For this report I calculated the Debye temperature and Young's modulus of 13 crystals that contain rhodium, using PET-OMAD-S in UPET, and the results are gathered in the table below.

```
crystal        structure  elastic Debye temperature (K)  Young's modulus (GPa)
Al2NiRh           P4/mmm                          456.1                    190
PdRh3         Cu3Au type                          448.9                    339
Sc3AuRh2           P-3m1                          261.3                     96
Al4Rh3Ir           Im-3m                          461.4                    265
Ti2Al2RhRu3       P4/mmm                          481.9                    261
Al3NiRhRu           P4mm                          520.6                    255
ZnRh           CsCl type                          390.4                    214
LuRh2        cubic Laves                          298.4                    175
CuRh              P4/mmm                          367.7                    194
Al3CoRh2           P-3m1                          503.4                    243
Pd3Rh         Cu3Au type                          332.4                    192
TaRh3         Cu3Au type                          444.5                    382
GaRh           CsCl type                          340.0                    168
```

Crystals whose Young's modulus is higher mostly turn out to have a higher Debye temperature as well. TaRh3 goes against this. Its Young's modulus is higher than that of Al3CoRh2 (382 GPa against 243 GPa), yet its Debye temperature is lower (444.5 K against 503.4 K). Likewise, PdRh3 has a higher Young's modulus than Al3NiRhRu (339 GPa and 255 GPa respectively), but the Debye temperature of PdRh3 is lower, with 448.9 K against 520.6 K. Although the Young's modulus of Al2NiRh (190 GPa) is very close to that of Pd3Rh (192 GPa), the Debye temperature is quite different: 456.1 K against 332.4 K.